Each of the 11 point defects in crystals that contain titanium below appears with its distance to the site's neighbours and density of states near the Fermi level. The values come from calculations with r2SCAN in the unnamed plane-wave code.

```
crystal     crystal structure                                           defect  mean distance to neighbours (Å)  DOS within 0.4 eV of the Fermi level (states/eV per atom)
TiMo7N8                  P3m1                        F-doped, cell of 32 atoms                           2.3729                                                        0.4
Zr2HfTiSi4                 Pm                                           25% Ta                           2.7068                                                        0.3
Ti5Sn3               P6_3/mcm                       Hf-doped, cell of 32 atoms                           3.2331                                                        0.8
TiAl4W                   Amm2                                         16.7% Hf                           2.8469                                                        0.5
TiCo2             cubic Laves                       Pd-doped, cell of 24 atoms                           2.4313                                                        1.3
HfTiIr2Si4                 Pm  12.5% Zn, +2% biaxial strain in the (001) plane                           2.6454                                                        0.4
Ti3Ir                   Pm-3n                       Fe-doped, cell of 32 atoms                           2.7577                                                        1.3
Ti2O3                    R-3c                                          4.17% F                           2.1753                                                        0.6
Ti2TaSe6                    –                                   8.33% P, sheet                           2.3899                                                        0.4
Ti2N                   rutile                                          12.5% V                           2.0151                                                        0.5
Ti2Si3Ge                   P2                                         6.25% Nb                           2.7256                                                        0.3
```

At the top of the range in distance to the site's neighbours stands Hf-doped Ti5Sn3 with 3.2331 Å. At the bottom stands Ti2N with 12.5% V with 2.0151 Å. In this set, the density of states near the Fermi level does not follow the distance to the site's neighbours in any recognizable way. With almost equal distance to the site's neighbours (2.4313 Å for Pd-doped TiCo2, 2.3899 Å for Ti2TaSe6 with 8.33% P), the two crystals still reach quite different values of density of states near the Fermi level, 1.3 states/eV per atom and 0.4 states/eV per atom.